# Scandium-doped crystals and their calculated change in volume per atom and substitution energy

Calculated values of the change in volume per atom and substitution energy are reported for 14 scandium-doped crystals. MACE was used throughout, with MACE-MPA-0 as the method.

\begin{tabular}{lrrrr}
\hline
crystal & crystal structure & defect & change in volume (\%) & substitution energy (eV) \\
\hline
Hf4TiC5 & R-3m & Sc-doped, cell of 30 atoms & 0.215 & 1.14 \\
Hf5GaSn3 & P6\_3/mcm & Sc-doped, cell of 36 atoms & 0.186 & -0.28 \\
Al2GaN3 & P3m1 & Sc-doped, cell of 48 atoms & 1.372 & 0.09 \\
CaMgF4 & P4/mmm & Sc-doped, cell of 24 atoms & -1.186 & 0.72 \\
Ti3In3Ir2 & P-62m & Sc-doped, cell of 24 atoms & 1.050 & -0.36 \\
ZnS & zinc blende & Sc-doped, cell of 54 atoms & 0.497 & -1.70 \\
ZrTa2C3 & P-3m1 & Sc-doped, cell of 24 atoms & -0.396 & 0.07 \\
AlAgO2 & R-3m & Sc-doped, cell of 28 atoms & 3.182 & -0.79 \\
MgTiB2O6 & R-3 & Sc-doped, cell of 40 atoms & 2.816 & -0.10 \\
YB6 & Pm-3m & Sc-doped, cell of 28 atoms & 0.479 & 0.99 \\
Mg2InAgTe4 & I-42m & Sc-doped, cell of 40 atoms & 0.037 & -1.41 \\
ZrSiC2 & P3m1 & Sc-doped, cell of 32 atoms & -0.327 & 0.35 \\
KSrNbPO6 & F-43m & Sc-doped, cell of 40 atoms & -0.099 & -4.94 \\
TiB2 & P6/mmm & Sc-doped, cell of 24 atoms & 2.063 & 0.85 \\
\hline
\end{tabular}

The change in volume per atom ranges from -1.186 % for Sc-doped CaMgF4 to 3.182 % for Sc-doped AlAgO2. Within this set, the change in volume per atom and the substitution energy appear to be unrelated. Averaged over the 3 crystals that contain oxygen, the change in volume per atom is 1.966 %. For the rest of the table, the average is 0.363 %.